This table contains calculated values of effective hole mass, volume per atom and band gap for 15 crystals that contain oxygen. The calculations used LDA and were carried out in VASP 6.6.1.

| crystal | hole mass (mₑ) | volume per atom (Å³) | band gap (eV) |
|---|---|---|---|
| Ta2O5 (Pbam) | 5.00 | 16.663 | 2.98 |
| LuGaO3 (R3c) | 4.00 | 10.846 | 3.71 |
| B3AsO6 (C2) | 2.94 | 10.275 | 4.60 |
| YTaO4 (I-4m2) | 2.89 | 14.309 | 2.53 |
| Si3SnO8 (R3m) | 2.13 | 19.241 | 3.23 |
| ZrHf3O8 (P2/m) | 1.91 | 12.194 | 3.74 |
| GdGaO3 (R3c) | 1.90 | 10.864 | 2.93 |
| V2MoO8 (Cmm2) | 1.85 | 12.311 | 0.45 |
| Lu2AlGaO6 (R3) | 1.63 | 10.837 | 3.87 |
| Hf3SnO8 (P-43m) | 1.56 | 10.629 | 4.03 |
| ZrSi2GeN4O2 (P1) | 1.49 | 13.402 | 3.33 |
| Sr2ZrO4 (I4/mmm) | 1.44 | 14.890 | 3.14 |
| TaNbGa2O8 (I-4m2) | 0.94 | 10.813 | 3.28 |
| ZrSnPb2O6 (R3m) | 0.82 | 13.819 | 2.95 |
| ZrTiSn2S2O4 (I4mm) | 0.34 | 16.343 | 0.43 |

The largest value of volume per atom is found for Si3SnO8, the smallest for B3AsO6. The two values are 19.241 Å³ and 10.275 Å³. On the whole, band gap decreases as volume per atom increases. Entries with a larger volume per atom mostly show a smaller band gap.

Compare Si3SnO8 (volume per atom 19.241 Å³, band gap 3.23 eV) with V2MoO8 (volume per atom 12.311 Å³, band gap 0.45 eV). Here the crystal with the larger volume per atom has the larger band gap. Mean volume per atom: 10.840 Å³ for the 4 crystals that contain gallium, 14.007 Å³ for the remaining crystals.